# Calculated volume per atom, density of states near the Fermi level and minimum optical phonon frequency for crystals of three elements

For 7 crystals of three elements, the volume per atom, density of states near the Fermi level and minimum optical phonon frequency were calculated with PBEsol, using CP2K. The results are given in the following table. Mean atomic masses follow from the formulas alone and are not part of the computed results.

```
crystal     structure  volume per atom (Å³)  DOS within 0.2 eV of the Fermi level (states/eV per atom)  min. optical phonon at Γ (cm⁻¹)  mean atomic mass (u)
ZrTiN2          P-6m2                10.589                                                       0.27                           211.56                    42
Al2NiRu        P4/mmm                12.662                                                       0.35                           164.34                    53
TiWC2           P-6m2                11.724                                                       0.36                           261.75                    64
Cd2SeS         P4/mmm                21.312                                                       0.13                            50.58                    84
YAg3C           Pm-3m                17.023                                                       0.75                           -45.96                    85
NbRu2Mo        P4/mmm                14.958                                                       1.09                           114.16                    98
PtMoSi   half-Heusler                17.030                                                       1.24                           224.38                   106
```

The largest volume per atom in the table is that of Cd2SeS, at 21.312 Å³, and the smallest is that of ZrTiN2, at 10.589 Å³. The data show that a larger volume per atom is usually found alongside a higher mean atomic mass. NbRu2Mo and Cd2SeS do not follow the tendency. The mean atomic mass is 98 u for NbRu2Mo and 84 u for Cd2SeS, so higher for NbRu2Mo, while the volume per atom of NbRu2Mo (14.958 Å³) is smaller than that of Cd2SeS (21.312 Å³). A remark on the table that follows: imaginary phonon frequencies are recorded as negative numbers. Their presence means that the structure is unstable in the form considered.